Crystals that contain tantalum: formation energy and volume per atom

The table lists the formation energy and volume per atom of 14 crystals that contain tantalum, calculated with PBE+D3(BJ) in VASP. The mean atomic mass column is obtained from composition alone, not from the calculations.

```
crystal              mean atomic mass (u)  formation energy (eV/atom)  volume per atom (Å³)
Ta2Te3S (P3m1)                        129                       -0.49                23.738
Ta2GaBiSe8 (P2)                       106                       -0.51                24.619
TaReW2Se8 (Pmm2)                      114                       -0.52                19.794
TaPt3Se8 (P2/m)                       116                       -0.40                21.087
Ta2W2TeSe7 (Cm)                       117                       -0.61                21.096
Ta3SnS8 (Imm2)                         77                       -0.87                19.555
Ta2NbMoSe8 (P3m1)                      99                       -0.77                20.946
Hf3TaSe7S (Cm)                        108                       -1.22                22.894
TaWO4 (P-6m2)                          71                       -2.08                11.986
ScTaTe2O2 (P3m1)                       86                       -1.55                19.013
TaReW2S8 (Pmm2)                        83                       -0.88                17.332
TaMo2SnSe3S5 (P3m1)                    74                       -0.66                19.704
TaMoSe4 (C2/m)                         99                       -0.73                20.408
TaAlTe4 (P-6m2)                       120                       -0.18                25.891
```

The volume per atom of TaAlTe4, 25.891 Å³, is the maximum of the set. The minimum, 11.986 Å³, belongs to TaWO4. A higher mean atomic mass is mostly accompanied by a larger volume per atom. TaPt3Se8 deviates from this trend: its mean atomic mass (116 u) exceeds that of Ta2GaBiSe8 (106 u), yet its volume per atom (21.087 Å³) is smaller than that of Ta2GaBiSe8 (24.619 Å³).

Calculations of this type do not determine synthesisability. Several of the crystals considered may exist only on paper.